We calculated the maximum zone-centre phonon frequency without LO shift and bulk modulus of 9 crystals of space group Fmm2. The method was MACE-MPA-0, and the program was MACE. The results are in the table.

\begin{tabular}{lrr}
\hline
crystal & max. phonon at Γ, no LO shift (cm⁻¹) & bulk modulus (GPa) \\
\hline
CdRh2Pb3 & 136.8 & 77.03 \\
Al3InAg2 & 244.6 & 65.75 \\
W3SiGe5 & 299.3 & 181.66 \\
V3MoSi2 & 321.6 & 188.78 \\
TiTaAl9Mo & 362.4 & 147.76 \\
TaNbWSi6 & 385.3 & 233.54 \\
MnFe2CoB2 & 521.1 & 174.15 \\
Fe3CoB2 & 526.9 & 233.26 \\
Hf3Nb5N8 & 618.6 & 326.38 \\
\hline
\end{tabular}

Hf3Nb5N8 had the highest bulk modulus in the table, 326.38 GPa. Al3InAg2 had the lowest, 65.75 GPa. We saw a tendency in the table. Where the maximum zone-centre phonon frequency without LO shift was higher, the bulk modulus was mostly higher too. The tendency failed for TiTaAl9Mo and W3SiGe5. TiTaAl9Mo had a higher maximum zone-centre phonon frequency without LO shift (362.4 cm⁻¹ against 299.3 cm⁻¹). But its bulk modulus of 147.76 GPa was lower than the 181.66 GPa of W3SiGe5.